# Table of formation energy and bulk modulus for crystals that contain ruthenium

This section records the formation energy and bulk modulus calculated for 8 crystals that contain ruthenium. All values came from MACE-MPA-0 calculations carried out in MACE.

```
crystal,formation energy (eV/atom),bulk modulus (GPa)
Ba4TiRuO8 (Cmmm),-2.63,95
HfRuPb2O6 (C2/m),-1.92,159
Co3RuSi8 (C2/m),-0.42,175
Al3NiCuRu3 (Amm2),-0.43,181
Co5Ru3Si8 (Cm),-0.52,181
Ni3Ru5Si2Ge2 (Pm),-0.30,210
TiNbRu4 (F-43m),-0.09,230
CoRu2Mo (P4/mmm),0.03,283
```

The bulk modulus ranged from 95 GPa for Ba4TiRuO8 to 283 GPa for CoRu2Mo. The formation energy and the bulk modulus generally rose together: a higher formation energy mostly went with a higher bulk modulus. Compared with Co5Ru3Si8, Co3RuSi8 had a higher formation energy, −0.42 eV/atom against −0.52 eV/atom, and yet a lower bulk modulus, 175 GPa against 181 GPa, contrary to the tendency.